**Crystals of space group R-3m: elastic constant C44, bulk modulus and minimum direct gap**

Below are 7 crystals of space group R-3m with their elastic constant C44, bulk modulus and minimum direct gap. All values come from rVV10 calculations run in the unnamed plane-wave code.

```json
[
  {"crystal": "GeSnSb4Te8", "C44 (GPa)": 28.41, "bulk modulus (GPa)": 36.0, "minimum direct gap (eV)": 0.2},
  {"crystal": "GeBiSbTe4", "C44 (GPa)": 27.21, "bulk modulus (GPa)": 35.5, "minimum direct gap (eV)": 0.4},
  {"crystal": "Bi2TeSe2", "C44 (GPa)": 26.54, "bulk modulus (GPa)": 37.6, "minimum direct gap (eV)": 0.5},
  {"crystal": "As2Te2Se", "C44 (GPa)": 19.52, "bulk modulus (GPa)": 37.6, "minimum direct gap (eV)": 0.2},
  {"crystal": "Sc2Te2Se", "C44 (GPa)": 14.18, "bulk modulus (GPa)": 33.7, "minimum direct gap (eV)": 0.9},
  {"crystal": "SnI2", "C44 (GPa)": 7.16, "bulk modulus (GPa)": 17.2, "minimum direct gap (eV)": 1.6},
  {"crystal": "ZnCl2", "C44 (GPa)": 6.23, "bulk modulus (GPa)": 28.4, "minimum direct gap (eV)": 3.9}
]
```

Sorting by elastic constant C44 roughly reverses the order by minimum direct gap: a higher elastic constant C44 mostly goes with a smaller minimum direct gap. An exception appears with GeBiSbTe4, whose elastic constant C44 of 27.21 GPa exceeds that of As2Te2Se (19.52 GPa). Its minimum direct gap, 0.4 eV, is nevertheless larger than that of As2Te2Se, 0.2 eV.